Table of maximum shift of a host atom and outward shift of the neighbours for point defects in crystals that contain oxygen

The table lists the maximum shift of a host atom and outward shift of the neighbours of 8 point defects in crystals that contain oxygen, calculated with rigid-ion Morse in LAMMPS 22 Jul 2025.

```
crystal	crystal structure	defect	max. shift of a host atom (Å)	mean outward shift of neighbours (Å)
ZrTiO4	I-4m2	Ti-on-Zr antisite, +1.6% biaxial strain in the (001) plane, cell of 30 atoms	0.131	-0.089
MgZnO2	P3m1	Mg-on-Zn antisite (site 2 of 4), cell of 48 atoms	0.027	0.024
MgZn2O3	I-4m2	Mg-on-Zn antisite, −2.4% biaxial strain in the (001) plane, cell of 30 atoms	0.025	0.024
Mg3Zn5O8	Cm	Mg-on-Zn antisite (site 2 of 4), cell of 32 atoms	0.029	0.023
Mg3Zn2O5	I4/mmm	Zn-on-Mg antisite (site 2 of 2), cell of 50 atoms	0.016	-0.015
ZrTi3O8	Cm	Zr-on-Ti antisite (site 2 of 3), cell of 36 atoms	0.146	0.102
SnSiO4	Cmmm	Si-on-Sn antisite, cell of 24 atoms	0.345	-0.135
MgZn3O4	I-42m	Mg-on-Zn antisite (site 1 of 2), +2.4% biaxial strain in the (001) plane, cell of 32 atoms	0.024	0.023
```

Across this table, the maximum shift of a host atom gives no clear guide to the outward shift of the neighbours.